Comparison of crystals that contain oxygen by calculated mean nearest-neighbour distance and formation energy

For 7 crystals that contain oxygen, the mean nearest-neighbour distance and formation energy were calculated with PBE using Quantum ESPRESSO, and the results are given in the table. The column of mean atomic masses is given by the formula of each crystal rather than by the calculations.

```
crystal                    mean nearest-neighbour distance (Å)  formation energy (eV/atom)  mean atomic mass (u)
ZnSiO3 (C2/m)                                           1.7754                     -2.0396                    28
BaSnO3 (cubic perovskite)                               2.2645                     -2.1178                    61
ZrHfTi2O8 (Pm)                                          2.0008                     -3.2041                    41
TiC3O8 (C2/m)                                           1.5478                     -0.1967                    18
Hf3SnO8 (I-42m)                                         2.0445                     -2.9780                    65
Li8CoO6 (P6_3cm)                                        1.9036                     -1.6876                    14
Sc2AlBiO6 (R-3)                                         2.0250                     -2.6571                    42
```

The mean nearest-neighbour distance is largest for BaSnO3 (2.2645 Å) and smallest for TiC3O8 (1.5478 Å). Crystals with a higher mean atomic mass tend to have a larger mean nearest-neighbour distance as well. An exception to this tendency is provided by ZnSiO3 and Li8CoO6: ZnSiO3 has the higher mean atomic mass of the two (28 u against 14 u), yet its mean nearest-neighbour distance (1.7754 Å) is smaller than that of Li8CoO6 (1.9036 Å).